**Computed data for crystals of space group P-3m1: density and mean nearest-neighbour distance**

The table lists the calculated density and mean nearest-neighbour distance of 13 crystals of space group P-3m1, obtained with r2SCAN in the unnamed plane-wave code. Unlike the other columns, the mean atomic mass follows directly from the formula.

| crystal | density (g/cm³) | mean nearest-neighbour distance (Å) | mean atomic mass (u) |
|---|---|---|---|
| In2Au2Pd | 11.8 | 2.7553 | 146.0 |
| HfMoN2 | 11.5 | 2.2263 | 75.6 |
| HfAu2PbO4 | 10.7 | 2.0684 | 105.5 |
| HfV2N3 | 9.2 | 2.1114 | 53.7 |
| Rh3Si2 | 8.8 | 2.4038 | 73.0 |
| HfTiSbP | 8.2 | 2.5942 | 94.8 |
| CoNiP2 | 6.2 | 2.2847 | 44.9 |
| Ge2SnSe3 | 5.8 | 2.8552 | 83.5 |
| CaLi2Ag3 | 5.3 | 2.7450 | 62.9 |
| LiTiSe2 | 4.8 | 2.6223 | 53.2 |
| SiGe2 | 4.4 | 2.4020 | 57.8 |
| Sc5AlN6 | 4.3 | 2.2063 | 28.0 |
| MgBe2N2 | 3.1 | 1.8512 | 14.1 |

The density is highest for In2Au2Pd (11.8 g/cm³) and lowest for MgBe2N2 (3.1 g/cm³). As a tendency, a higher density is found together with a higher mean atomic mass. One exception is Ge2SnSe3, whose mean atomic mass (83.5 u) is higher than that of HfV2N3 (53.7 u) while its density (5.8 g/cm³) is lower than that of HfV2N3 (9.2 g/cm³). Ge2SnSe3 is less dense than HfV2N3 despite its heavier atoms because they take up more room, 23.82 Å³ per atom against 9.67 Å³. The 4 crystals that contain hafnium have a mean density of 9.9 g/cm³, the others one of 6.1 g/cm³.